Table of net spin moments per atom for crystals that contain fluorine

The following 8 crystals that contain fluorine are shown with net spin moments per atom. The calculations used r2SCAN and were run in VASP. The structures were relaxed with PBE+U before these calculations. The mean atomic mass comes from the chemical formula, not from the calculations.

```
crystal             mean atomic mass (u)  net moment per atom (μB)
Li5VF8 (Cmmm)                      16.97                      0.14
Na4MnCuF8 (P4/mmm)                 25.89                      0.42
K5MnF9 (Pmc2_1)                    28.09                      0.20
KVZnF6 (Imma)                      29.93                      0.22
ZnCoNiF6 (P4_2nm)                  33.00                      0.11
VAgF6 (P4_2nm)                     34.10                      0.00
Cs2VOF5 (Cmcm)                     47.53                      0.00
Ba2NiOF5 (C2/c)                    49.37                      0.11
```

The mean net spin moment per atom is 0.09 μB for the 4 crystals that contain vanadium and 0.21 μB for the rest. Crystals with a higher mean atomic mass mostly have a smaller net spin moment per atom.

Compare KVZnF6 and Li5VF8. The mean atomic mass is higher for KVZnF6 (29.93 u) than for Li5VF8 (16.97 u). The net spin moment per atom is larger for KVZnF6 (0.22 μB) than for Li5VF8 (0.14 μB). Ba2NiOF5 and VAgF6 likewise do not follow the tendency. With 49.37 u, the mean atomic mass of Ba2NiOF5 is higher than the 34.10 u of VAgF6. Its net spin moment per atom of 0.11 μB is nonetheless larger than 0.00 μB.